This table holds 19 point defects in crystals that contain vanadium. For each one it gives the distance to the site's neighbours and change in volume per atom, as calculated with PET-MAD-S 1.6 in UPET 0.3.1.

```
crystal    crystal structure                      defect  mean distance to neighbours (Å)  change in volume (%)
TaV2             cubic Laves  Mo-doped, cell of 24 atoms                            2.953                  -1.0
VIr3                  I4/mmm  Au-doped, cell of 32 atoms                            2.755                   0.6
V3Ni                   Pm-3n  Nb-doped, cell of 32 atoms                            2.748                   1.4
VW                      Cmmm                    6.25% Ti                            2.722                   0.6
VAl3                  I4/mmm  Si-doped, cell of 36 atoms                            2.712                  -0.5
Zr3VC4                 Pm-3m  Mo-doped, cell of 32 atoms                            2.339                   0.1
HfTiVN3                 P3m1                     16.7% O                            2.306                   0.9
ScVC2                   R-3m                      25% Ti                            2.207                  -2.3
TiVCN                    R3m                       25% O                            2.198                   1.0
Ta2VN3                   P-6                    16.7% Hf                            2.184                   1.0
TaVN2                    P-6                    16.7% Nb                            2.170                   0.0
TiV7Al4C4                 Pm                    7.14% Nb                            2.142                   1.5
VWC2                    Pmm2                    12.5% Cr                            2.117                  -0.6
TaNb2V2N5               P3m1                    16.7% Cr                            2.108                  -0.3
VN                 NiAs type                     5.56% O                            2.101                   0.5
V2AlC               P6_3/mmc   B-doped, cell of 32 atoms                            2.044                   0.6
VGaC2                   P3m1  Ge-doped, cell of 32 atoms                            1.995                  -0.4
VB2                   P6/mmm   P-doped, cell of 24 atoms                            1.860                   4.6
V2H                 I4_1/amd                    6.25% Ni                            1.775                  -1.3
```

The change in volume per atom ranges from -2.3 % for ScVC2 with 25% Ti to 4.6 % for P-doped VB2. For these crystals, the distance to the site's neighbours and the change in volume per atom do not seem to be related. Compare ScVC2 with 25% Ti with TiVCN with 25% O. Their distance to the site's neighbours is close, 2.207 Å and 2.198 Å. But the change in volume per atom is -2.3 % for ScVC2 with 25% Ti and 1.0 % for TiVCN with 25% O.